We calculated the volume per atom and density of 13 crystals of space group P2 with PBE, using VASP. The table collects the results. The mean atomic mass is not a calculated result. It follows from the formula.

| crystal | volume per atom (Å³) | density (g/cm³) | mean atomic mass (u) |
|---|---|---|---|
| BeH2 | 8.6 | 0.7 | 3.68 |
| HfSi3O8 | 8.9 | 6.1 | 32.56 |
| AlN | 12.3 | 2.8 | 20.49 |
| Si2N | 12.6 | 3.1 | 23.39 |
| Si5O12 | 13.2 | 2.5 | 19.55 |
| Si2SnB3 | 13.6 | 4.2 | 34.55 |
| TaPbO4 | 14.1 | 8.9 | 75.36 |
| Mg5CdS6 | 18.4 | 3.2 | 35.52 |
| In3SbAs2 | 25.9 | 6.6 | 102.68 |
| In5Sb2As3 | 27.1 | 6.4 | 104.24 |
| Sn | 28.5 | 6.9 | 118.71 |
| Mg3ZnTe4 | 33.3 | 4.0 | 81.09 |
| ZnS7 | 34.3 | 1.8 | 36.23 |

Crystals with a higher density mostly have a higher mean atomic mass too. HfSi3O8 and ZnS7 go against this. HfSi3O8 has the higher density, 6.1 g/cm³ to 1.8 g/cm³, while its mean atomic mass of 32.56 u is lower than the 36.23 u of ZnS7. Why is ZnS7 less dense than HfSi3O8 when its atoms are heavier? Density is mean atomic mass divided by volume per atom, and the volume per atom of ZnS7 is 34.3 Å³, against 8.9 Å³ for HfSi3O8. That larger volume decides it. The density ranges from 0.7 g/cm³ for BeH2 up to 8.9 g/cm³ for TaPbO4.